# Crystals that contain mercury: mean nearest-neighbour distance, density and formation energy

The workflow computed mean nearest-neighbour distance, density and formation energy for 16 crystals that contain mercury. It used PET-MAD-S 1.6 as the method and UPET as the program. The results are collected in the following table. Unlike the other values, the mean atomic mass requires no calculation. The formula determines it.

| crystal | structure | mean nearest-neighbour distance (Å) | density (g/cm³) | formation energy (eV/atom) | mean atomic mass (u) |
|---|---|---|---|---|---|
| HgPb | WC type | 3.325 | 12.01 | 0.032 | 204 |
| Hg2AsF | P-6m2 | 2.614 | 8.79 | -0.542 | 124 |
| ZnHgS2 | P4/mmm | 2.650 | 7.28 | -0.322 | 83 |
| Cd5HgTe6 | C2/m | 2.855 | 7.15 | -0.368 | 127 |
| BaHgTe2 | R-3m | 3.221 | 6.93 | -0.980 | 148 |
| HgCdTe2 | P-6m2 | 2.819 | 6.83 | -0.254 | 142 |
| HgPbTe2 | P3m1 | 2.925 | 6.66 | -0.245 | 166 |
| CuAg3Hg2Sn2Te8 | C2 | 2.725 | 6.42 | -0.188 | 128 |
| ZnCdHgTe3 | Imm2 | 2.749 | 6.40 | -0.453 | 127 |
| Ag2HgSnTe2S2 | Fmm2 | 2.580 | 6.09 | -0.227 | 107 |
| Cd4HgTe5 | P3m1 | 2.838 | 6.06 | -0.507 | 129 |
| Zn2Cd3HgTe6 | P1 | 2.711 | 6.05 | -0.522 | 120 |
| Cd3HgTe2S2 | P3m1 | 2.628 | 5.90 | -0.544 | 107 |
| Mg2CdHg2Te5 | C222 | 2.813 | 5.74 | -0.634 | 120 |
| Be2CdHgS4 | P3m1 | 2.241 | 4.85 | -0.738 | 57 |
| Mg5HgTe6 | Cm | 2.799 | 4.43 | -0.939 | 91 |

- Of all crystals in the table, HgPb has the largest mean nearest-neighbour distance, with 3.325 Å. Be2CdHgS4 has the smallest, with 2.241 Å.
- Sorting by mean nearest-neighbour distance gives a rough picture of the mean atomic mass. Crystals with a larger mean nearest-neighbour distance mostly also have a higher mean atomic mass.
- Compare Mg5HgTe6 with Hg2AsF. The mean nearest-neighbour distance is 2.799 Å for Mg5HgTe6 and 2.614 Å for Hg2AsF, so it is larger for Mg5HgTe6. The mean atomic mass is 91 u for Mg5HgTe6 and 124 u for Hg2AsF, which is lower for Mg5HgTe6.